# Table of densities of states near the Fermi level for crystals that contain titanium

The following table holds results for 11 crystals that contain titanium, namely their densities of states near the Fermi level. These were computed with PBEsol in FLEUR. The crystal structures used here were relaxed beforehand with PBE. The mean atomic mass follows from the formula of each crystal, so it is known before any calculation is run.

```
crystal     structure  DOS within 0.2 eV of the Fermi level (states/eV per atom)  mean atomic mass (u)
Ti4AlW2Sn        R-3m                                                      0.496                    88
TiTaSi2          R-3m                                                      0.626                    71
TiNiGe         P4/nmm                                                      0.499                    60
Ti3Al3Ru2        Pmm2                                                      0.830                    53
TiAl2Ag         P-6m2                                                      0.507                    52
Ti4Mo2CN        P-3m1                                                      0.910                    51
TiCo2RuSi4       R-3m                                                      0.470                    47
Zr2TiN3         P-3m1                                                      0.354                    45
ZrTiC2         P4/mmm                                                      0.160                    41
TiNiSi2        Pmn2_1                                                      0.371                    41
Ti2CN           P-3m1                                                      0.443                    30
```

In this table, a higher density of states near the Fermi level mostly goes along with a higher mean atomic mass. One exception is Ti4Mo2CN compared with Ti4AlW2Sn: its density of states near the Fermi level is higher, 0.910 states/eV per atom against 0.496 states/eV per atom, but its mean atomic mass of 51 u is lower than the 88 u of Ti4AlW2Sn. The two ends of the density of states near the Fermi level column are Ti4Mo2CN, whose value of 0.910 states/eV per atom is the highest, and ZrTiC2, whose value of 0.160 states/eV per atom is the lowest. For Ti4AlW2Sn the density of states near the Fermi level is 0.496 states/eV per atom, and for TiNiGe it is 0.499 states/eV per atom, which is almost the same. The mean atomic mass, on the other hand, is 88 u for Ti4AlW2Sn and 60 u for TiNiGe. Whether each of these crystals can be made is not something these calculations show, and some exist only on paper.